# Calculated Young's modulus, Debye temperature, elastic constant C33 and elastic constant C44 of crystals of three elements

The table lists 11 crystals of three elements. For each, it gives the Young's modulus, Debye temperature, elastic constant C33 and elastic constant C44. The values were calculated with PET-OMat-S+D3(BJ) in UPET.

| crystal | Young's modulus (GPa) | elastic Debye temperature (K) | C33 (GPa) | C44 (GPa) |
|---|---|---|---|---|
| La2Se2S (P-6m2) | 31 | 162.80 | 118.93 | 6.4 |
| CsHgSb (P6_3/mmc) | 32 | 137.79 | 24.00 | 9.5 |
| Hg3Te2Se (P3m1) | 34 | 131.61 | 67.40 | 10.7 |
| Cd4TeS3 (P-4m2) | 38 | 182.66 | 62.44 | 16.8 |
| MgCdSe2 (R3m) | 40 | 201.21 | 77.47 | 13.0 |
| GaAuTe2 (I-42d) | 52 | 175.51 | 65.28 | 26.0 |
| Li2MnF6 (P4_2/mnm) | 80 | 474.14 | 111.58 | 31.4 |
| Al4AsP3 (P-4m2) | 113 | 484.02 | 123.22 | 58.1 |
| Al6GaP7 (I-4m2) | 121 | 518.52 | 129.63 | 62.3 |
| MgPbN2 (R-3m) | 226 | 463.78 | 258.76 | 80.5 |
| ScInN2 (P4/mmm) | 293 | 615.74 | 300.65 | 121.2 |

The Young's modulus was highest for ScInN2 (293 GPa) and lowest for La2Se2S (31 GPa). We saw a tendency in the table. Where the Young's modulus was higher, the elastic constant C44 was mostly higher too.

MgCdSe2 went against this. Its Young's modulus was higher than that of Cd4TeS3 (40 GPa against 38 GPa). Yet its elastic constant C44 was lower: 13.0 GPa against 16.8 GPa. The mean Young's modulus was 35 GPa for the 3 crystals that contain selenium. It was 119 GPa for all other crystals.